Calculated values for crystals that contain cadmium, minimum direct gaps

For 12 crystals that contain cadmium we calculated the minimum direct gaps with PBE, using Quantum ESPRESSO. The results are collected in the table below. Keep in mind that the geometries come from an earlier relaxation with PBEsol. The mean atomic mass in the table is not a calculated result. It follows directly from the formula.

| crystal | mean atomic mass (u) | minimum direct gap (eV) |
|---|---|---|
| CdSnSe2 (R3m) | 97.27 | 1.24 |
| CdS (rock salt) | 72.23 | 1.98 |
| Zn2CdSnO4 (Pm) | 53.23 | 0.81 |
| Sc2CdO4 (spinel) | 38.05 | 2.93 |
| MgCdSn2P4 (I-4) | 62.25 | 0.92 |
| Mg3Cd2O5 (I-4m2) | 37.77 | 0.95 |
| Cd4HgTe5 (I-4) | 128.82 | 0.45 |
| Cd7Se2S5 (R3m) | 78.94 | 0.64 |
| ZnCd5Te6 (R3) | 116.09 | 0.83 |
| Cd3TeSe2 (P3m1) | 103.80 | 0.16 |
| MgCdSeS (Pmm2) | 61.94 | 1.69 |
| MgCdC2O6 (R-3) | 25.67 | 4.66 |

The largest minimum direct gap in the table belongs to MgCdC2O6, and the smallest minimum direct gap belongs to Cd3TeSe2. Sorting by minimum direct gap and by mean atomic mass gives broadly opposite orders, since crystals with a larger minimum direct gap tend to have a lower mean atomic mass. When CdSnSe2 and Zn2CdSnO4 are compared, the tendency is reversed: CdSnSe2 has the larger minimum direct gap, 1.24 eV against 0.81 eV, yet its mean atomic mass is higher, 97.27 u against 53.23 u. The 4 crystals that contain oxygen have a mean minimum direct gap of 2.34 eV. The others average 0.99 eV.